## Results for arsenic-doped crystals, change in volume per atom and distance to the site's neighbours

With PET-OMAD-S in UPET, the change in volume per atom and distance to the site's neighbours were calculated for 6 arsenic-doped crystals. The results are listed in the table.

```
crystal  crystal structure                      defect  change in volume (%)  mean distance to neighbours (Å)
VCoSi         half-Heusler  As-doped, cell of 24 atoms                  0.38                             2.35
In2SbP                 R3m  As-doped, cell of 28 atoms                  0.77                             2.68
GaAlSb2              I-42d  As-doped, cell of 32 atoms                 -1.42                             2.51
Al2GaP3               Imm2  As-doped, cell of 30 atoms                  0.75                             2.43
Ge3Sn                 Fmm2  As-doped, cell of 32 atoms                 -0.83                             2.55
TaSiC2              P6_3mc  As-doped, cell of 32 atoms                  3.03                             2.41
```

In this table, no clear relation is seen between distance to the site's neighbours and change in volume per atom. The distance to the site's neighbours ranges from 2.35 Å for As-doped VCoSi to 2.68 Å for As-doped In2SbP.